Density, volume per atom and formation energy of crystals of space group P4/mmm

Calculated density, volume per atom and formation energy of 17 crystals of space group P4/mmm are given below. Method: r2SCAN. Program: VASP 6.6.1. The column of mean atomic mass follows directly from each formula.

| crystal | mean atomic mass (u) | density (g/cm³) | volume per atom (Å³) | formation energy (eV/atom) |
|---|---|---|---|---|
| InSnTe2 | 122 | 6.5 | 31.3 | −0.3139 |
| K2TiMoO6 | 32 | 4.4 | 12.1 | −2.5162 |
| TiNbN2 | 42 | 6.9 | 10.2 | −1.5636 |
| Ni3RuSi8 | 42 | 5.2 | 13.4 | −0.3663 |
| SrCo3O4 | 41 | 5.1 | 13.5 | −1.5139 |
| Ta2Al5Cu | 70 | 7.5 | 15.5 | −0.2303 |
| YAl5N6 | 26 | 4.4 | 9.6 | −1.3302 |
| Nb3Co2Cu | 77 | 9.0 | 14.2 | 0.0684 |
| TiAlPt2 | 116 | 13.1 | 14.8 | −1.0352 |
| LuMgNO | 57 | 8.0 | 11.9 | −2.4233 |
| PdIr | 149 | 17.1 | 14.5 | 0.1908 |
| Ca2VInO6 | 34 | 4.6 | 12.4 | −2.5189 |
| In2TeS | 97 | 6.1 | 26.6 | −0.3983 |
| CdGeSe2 | 86 | 6.3 | 22.6 | −0.3897 |
| AgBiTe2 | 143 | 7.9 | 29.9 | −0.0732 |
| Hf2TiPb3O9 | 78 | 9.6 | 13.4 | −2.7296 |
| ZrNb2N3 | 53 | 7.9 | 11.2 | −1.4229 |

As a tendency, volume per atom is larger in crystals whose mean atomic mass is higher. The tendency does not hold for LuMgNO and SrCo3O4. Although the mean atomic mass of LuMgNO (57 u) is higher than that of SrCo3O4 (41 u), its volume per atom (11.9 Å³) is smaller than that of SrCo3O4 (13.5 Å³). Likewise, PdIr has a higher mean atomic mass than In2TeS (149 u against 97 u) and still a smaller volume per atom (14.5 Å³ against 26.6 Å³). The volume per atom of InSnTe2, 31.3 Å³, is the largest in the table. That of YAl5N6, 9.6 Å³, is the smallest.